### Table of density of states near the Fermi level and maximum atomic spin moment for point defects in crystals that contain cobalt

Using the unnamed code with HSE06, we computed density of states near the Fermi level and maximum atomic spin moment for 11 point defects in crystals that contain cobalt. The values follow. Prior to these runs, each structure was relaxed with PBEsol.

```
crystal   crystal structure                                    defect  DOS within 0.4 eV of the Fermi level (states/eV per atom)  max. spin moment of an atom (μB)
MnAlCo2             Heusler                Fe-doped, cell of 32 atoms                                                       0.58                             3.445
FeCo2Si             Heusler                Rh-doped, cell of 32 atoms                                                       0.11                             3.335
Fe2Co3Ge              P-3m1                Ni-doped, cell of 36 atoms                                                       0.10                             3.325
Co3Rh            Cu3Au type                Cu-doped, cell of 32 atoms                                                       0.37                             2.180
TaCo2           cubic Laves                 V-doped, cell of 24 atoms                                                       0.68                             2.167
Co                      fcc                Rh-doped, cell of 27 atoms                                                       0.42                             2.025
In2CoAu2               P3m1  far pair of Cu dopants, cell of 30 atoms                                                       0.24                             2.014
HfCo2Sn             Heusler                Fe-doped, cell of 32 atoms                                                       0.35                             1.641
NbAlCo2             Heusler                Ir-doped, cell of 32 atoms                                                       0.17                             1.472
TaAlCo2             Heusler                Pb-doped, cell of 32 atoms                                                       0.14                             1.401
CoSi              CsCl type                In-doped, cell of 32 atoms                                                       0.14                             1.129
```

The density of states near the Fermi level and the maximum atomic spin moment show no clear relation in this table. Of all entries, V-doped TaCo2 has the highest density of states near the Fermi level, at 0.68 states/eV per atom, and Ni-doped Fe2Co3Ge the lowest, at 0.10 states/eV per atom.